For 11 crystals of three elements we calculated the mean nearest-neighbour distances with PET-OMAD-S in UPET, and the table collects the results. The mean atomic mass is just the formula's atomic masses averaged, so it is not an output of the calculations.

| crystal | mean nearest-neighbour distance (Å) | mean atomic mass (u) |
|---|---|---|
| NbVO5 (Cc) | 1.7732 | 32.0 |
| V3In3N8 (Pm) | 1.8636 | 43.5 |
| ReMoO6 (P4/mmm) | 1.8711 | 47.3 |
| HfTi3N2 (Pmn2_1) | 2.0886 | 58.4 |
| Ti2AlN (P6_3/mmc) | 2.2493 | 34.2 |
| ZrNiSi (Pnma) | 2.4597 | 59.3 |
| CdGeAs2 (R3m) | 2.4712 | 83.7 |
| TiPt2Si (Pmc2_1) | 2.4855 | 116.5 |
| Nb4SeS3 (P-6m2) | 2.5131 | 68.3 |
| NaCu4Sb2 (R-3m) | 2.6273 | 74.4 |
| LiMgSn (P6_3/mmc) | 2.9230 | 50.0 |

- As a rough pattern, crystals with a larger mean nearest-neighbour distance also tend to have a higher mean atomic mass, though not every pair follows it.
- Not every pair fits. For LiMgSn the mean nearest-neighbour distance is 2.9230 Å and for CdGeAs2 it is 2.4712 Å, so LiMgSn is ahead there. Its mean atomic mass, however, is lower: 50.0 u for LiMgSn, 83.7 u for CdGeAs2.
- Look also at Ti2AlN and ReMoO6. Here Ti2AlN has the larger mean nearest-neighbour distance, 2.2493 Å against 1.8711 Å, while its mean atomic mass, at 34.2 u, is lower than that of ReMoO6, which is 47.3 u.